Calculations with MACE-MPA-0 in MACE 0.3.16 give the maximum zone-centre phonon frequency without LO shift, minimum optical phonon frequency and elastic constant C12 for each of the 20 crystals of space group P3m1 in the table.

```
crystal       max. phonon at Γ, no LO shift (cm⁻¹)  min. optical phonon at Γ (cm⁻¹)  C12 (GPa)
B2PN                                        730.98                              270      108.9
ZrNb2VN4                                    606.19                              112      160.6
FeCoPt                                      229.37                               83      137.9
CoPdGe                                      211.60                               77      106.1
NbV5C3N3                                    600.50                               72      229.3
Ta2VMoC2                                    599.23                               69      180.0
Zn2CuO3                                     461.35                               60      106.6
AgAuPd2Sn2                                  140.88                               50       97.2
Al6As5P                                     394.44                               46       66.1
FeCuSe2                                     236.86                               45       45.3
SiGe11                                      344.83                               43       46.2
Ni2CuSn                                     214.73                               42      121.7
Ga6As3P2N                                   527.77                               39       64.3
In2Cu2Ag2Au3                                149.77                               32       94.7
Mg3HgSeS3                                   361.72                               32       43.4
Ta4SnPbC4                                   562.51                               25      133.3
ZnCdHgSe3                                   199.32                               24       32.3
MgZn5TeS5                                   346.59                               23       41.1
YAlP2                                       364.93                               21       47.8
Ge3Sn7Pb2                                   208.59                               15       27.2
```

On the whole, the elastic constant C12 and the minimum optical phonon frequency rise together: where the elastic constant C12 is higher, the minimum optical phonon frequency is mostly higher too. An exception can be seen in Ta4SnPbC4 and Al6As5P. With an elastic constant C12 of 133.3 GPa against 66.1 GPa, Ta4SnPbC4 has the higher elastic constant C12, and still its minimum optical phonon frequency is lower: 25 cm⁻¹ against 46 cm⁻¹ for Al6As5P. The comparison of Ta2VMoC2 with B2PN shows the same kind of departure. Although Ta2VMoC2 has a higher elastic constant C12 than B2PN (180.0 GPa versus 108.9 GPa), its minimum optical phonon frequency is lower, 69 cm⁻¹ as opposed to 270 cm⁻¹. The elastic constant C12 ranges from 27.2 GPa for Ge3Sn7Pb2 to 229.3 GPa for NbV5C3N3.